The following values are calculated, not measured: outward shift of the neighbours, maximum shift of a host atom and defect formation energy for 19 point defects in crystals that contain titanium, obtained with r2SCAN in the unnamed code.

| crystal | crystal structure | defect | mean outward shift of neighbours (Å) | max. shift of a host atom (Å) | defect formation energy (eV) |
|---|---|---|---|---|---|
| BaTiO3 | Cmm2 | O vacancy (5-fold site), +2.4% biaxial strain in the (110) plane, cell of 39 atoms | 0.355 | 0.35 | 6.0 |
| Ti3SeS5 | – | Ti vacancy (next to 6 S), sheet, cell of 26 atoms | 0.311 | 1.39 | 6.2 |
| Hf2Ti4C3N3 | C2 | Ti vacancy (site 1 of 2), cell of 35 atoms | 0.114 | 0.16 | 5.3 |
| Ba2ZrTiO6 | Pmm2 | Zr-on-Ti antisite, cell of 40 atoms | 0.098 | 0.15 | -0.9 |
| Ti3O | P-31c | Ti vacancy, cell of 47 atoms | 0.083 | 0.09 | 3.0 |
| Ti4HgPbC2 | P-6m2 | C vacancy, cell of 31 atoms | 0.078 | 0.10 | 3.4 |
| Sc3TiN4 | Pm-3m | N vacancy (next to 6 Sc), cell of 31 atoms | 0.064 | 0.06 | 4.4 |
| HfTi5W2C8 | C2/m | Ti vacancy (site 1 of 3), cell of 31 atoms | 0.060 | 0.10 | 7.1 |
| TiPt | Pmma | Ti-on-Pt antisite, cell of 32 atoms | 0.052 | 0.15 | 0.0 |
| HfTi2WO8 | Pmm2 | O vacancy (next to 1 Hf and 2 Ti), cell of 23 atoms | 0.029 | 0.15 | 5.9 |
| Ti2N | I4_1/amd | N vacancy, cell of 29 atoms | 0.020 | 0.08 | 4.8 |
| TiW2CN2 | P-6m2 | N-on-C antisite, cell of 24 atoms | 0.005 | 0.01 | -0.2 |
| TiB2 | P6/mmm | Ti vacancy, cell of 23 atoms | -0.001 | 0.01 | 2.2 |
| Ti4Al5Ag | P4/mmm | Al vacancy (site 1 of 3), cell of 39 atoms | -0.009 | 0.07 | 3.0 |
| HfTi7Si8 | Pm | Si vacancy (site 7 of 8), cell of 31 atoms | -0.018 | 0.15 | 2.7 |
| TiNbRu2O8 | Cmmm | O vacancy (next to 1 Nb, 1 Ru and 1 Ti), cell of 23 atoms | -0.022 | 0.36 | 4.4 |
| TiNbAl2Ru4 | R-3m | Ti vacancy, cell of 31 atoms | -0.031 | 0.03 | 5.4 |
| TiGe2 | Fddd | Ge vacancy, cell of 35 atoms | -0.054 | 0.23 | 1.4 |
| BaTiAg2S4 | I222 | Ti vacancy, cell of 31 atoms | -0.440 | 0.81 | 7.2 |

The outward shift of the neighbours does not follow the maximum shift of a host atom in any recognisable pattern here. Of the crystals listed, the O vacancy in BaTiO3 has the largest outward shift of the neighbours, at 0.355 Å, while the Ti vacancy in BaTiAg2S4 has the smallest, at -0.440 Å.

All defects considered are neutral. Their energies are given for atoms exchanged with the pure elements.